Computed minimum direct gap, ionisation energy and electron affinity for films with (100) faces

The table lists the calculated minimum direct gap, ionisation energy and electron affinity of 10 films with (100) faces. All values were obtained with r2SCAN in the unnamed plane-wave code.

<table>
<tr><th>crystal</th><th>crystal structure</th><th>film</th><th>minimum direct gap (eV)</th><th>ionisation energy (eV)</th><th>electron affinity (eV)</th></tr>
<tr><td>WO3(100)</td><td>P4/ncc</td><td>5.2 Å</td><td>3.3</td><td>8.7</td><td>5.46</td></tr>
<tr><td>Ag2S(100)</td><td>P4_32_12</td><td>8.9 Å</td><td>1.2</td><td>5.7</td><td>4.46</td></tr>
<tr><td>Al2In2S5O(100)</td><td>C2</td><td>9.1 Å</td><td>1.3</td><td>5.8</td><td>4.45</td></tr>
<tr><td>Ag2SnSeS2(100)</td><td>Cmc2_1</td><td>12.2 Å</td><td>1.2</td><td>5.6</td><td>4.38</td></tr>
<tr><td>AgSbS(100)</td><td>Pnma</td><td>6.2 Å</td><td>1.1</td><td>4.9</td><td>4.34</td></tr>
<tr><td>ZrHf3O8(100)</td><td>Cmmm</td><td>10.3 Å</td><td>3.2</td><td>7.2</td><td>4.15</td></tr>
<tr><td>Ta2O5(100)</td><td>Cmmm</td><td>7.7 Å</td><td>3.7</td><td>6.8</td><td>3.62</td></tr>
<tr><td>ZrO2(100)</td><td>P2_1/c</td><td>10.1 Å</td><td>4.0</td><td>7.6</td><td>3.54</td></tr>
<tr><td>YTaO4(100)</td><td>P2_1</td><td>10.2 Å</td><td>3.5</td><td>7.0</td><td>3.52</td></tr>
<tr><td>Y10Se2O13(100)</td><td>–</td><td>11 Å, Se at the surface</td><td>1.7</td><td>4.9</td><td>3.20</td></tr>
</table>

In general, a higher ionisation energy is accompanied by a larger minimum direct gap. One deviation from the trend is found when Ag2S(100) is compared with Y10Se2O13(100): with a higher ionisation energy (5.7 eV against 4.9 eV), Ag2S(100) nevertheless has a minimum direct gap that is smaller (1.2 eV against 1.7 eV). An additional case in which the trend is not obeyed is given by WO3(100) and Ta2O5(100). Of the two, the higher ionisation energy is found for WO3(100), at 8.7 eV versus 6.8 eV, while the minimum direct gap of WO3(100) is smaller, at 3.3 eV versus 3.7 eV. When the crystals are divided according to whether they contain sulfur, the mean minimum direct gap is 1.2 eV for the 4 that do and 3.2 eV for those that do not. The minimum direct gap ranges from 1.1 eV for AgSbS(100) to 4.0 eV for ZrO2(100).